**Table of elastic constant C13 and elastic constant C11 for crystals that contain oxygen**

The table below lists the elastic constant C13 and elastic constant C11 of 7 crystals that contain oxygen. All values were calculated with PBE in the unnamed plane-wave code.

\begin{tabular}{lrrr}
\hline
crystal & structure & C13 (GPa) & C11 (GPa) \\
\hline
HfTiSi2O8 & I-4m2 & 150 & 374.5 \\
NaLaTi2O6 & P4/mmm & 121 & 316.9 \\
GaInO3 & R-3 & 105 & 295.8 \\
BaLaCu2O6 & P4/mmm & 92 & 239.3 \\
ScGaAu2O4 & P-3m1 & 100 & 197.6 \\
NaNbO3 & R-3 & 27 & 191.4 \\
LiAg3O2 & R-3m & 60 & 72.3 \\
\hline
\end{tabular}

The highest elastic constant C11 in the table belongs to HfTiSi2O8 (374.5 GPa). The lowest elastic constant C11 belongs to LiAg3O2 (72.3 GPa). As a rule, crystals with a higher elastic constant C13 also have a higher elastic constant C11, though the tendency is not strict. ScGaAu2O4 and BaLaCu2O6 show an exception. The elastic constant C13 is higher for ScGaAu2O4 (100 GPa, against 92 GPa for BaLaCu2O6), yet the elastic constant C11 of ScGaAu2O4 is lower: 197.6 GPa against 239.3 GPa.